Outward shift of the neighbours, maximum shift of a host atom and defect formation energy across a set of point defects in crystals that contain rhenium

Calculated with rev-vdW-DF2 in VASP, the outward shift of the neighbours, maximum shift of a host atom and defect formation energy of 7 point defects in crystals that contain rhenium are collected in the table below.

```
crystal    crystal structure                                                      defect  mean outward shift of neighbours (Å)  max. shift of a host atom (Å)  defect formation energy (eV)
Ag2ReCl6                 R-3                                Ag vacancy, cell of 35 atoms                                −0.078                            0.2                         0.345
ReMoSn2S8               Pmm2  Sn-on-S antisite (next to 1 Mo and 2 Sn), cell of 24 atoms                                 0.104                            1.1                        −0.059
ReNCl4                    I4                                Cl vacancy, cell of 23 atoms                                 0.323                            0.3                         1.607
ReMo3S8                 Pmm2                  Mo vacancy (site 3 of 3), cell of 23 atoms                                −0.031                            0.0                         6.359
NbReW2S8                Pmm2                   S vacancy (site 4 of 4), cell of 23 atoms                                −0.045                            0.1                         3.454
VReMo2S8                Pmm2  Mo-on-S antisite (next to 2 Mo and 1 Re), cell of 24 atoms                                −0.134                            0.3                         2.756
ReWMo2S8                Pmm2            S-on-Mo antisite (site 1 of 2), cell of 24 atoms                                 0.031                            0.1                         4.484
```

Where the maximum shift of a host atom is larger, the defect formation energy is usually lower. Compare the Mo-on-S antisite in VReMo2S8 and the Ag vacancy in Ag2ReCl6. Although the maximum shift of a host atom of the Mo-on-S antisite in VReMo2S8 is larger (0.3 Å against 0.2 Å), its defect formation energy (2.756 eV) is higher than the 0.345 eV of the Ag vacancy in Ag2ReCl6. Of all entries, the Sn-on-S antisite in ReMoSn2S8 shows the largest maximum shift of a host atom and the Mo vacancy in ReMo3S8 the smallest, with 1.1 Å and 0.0 Å respectively.

Here every defect is neutral, and atoms are exchanged with the pure elements when the energies are computed.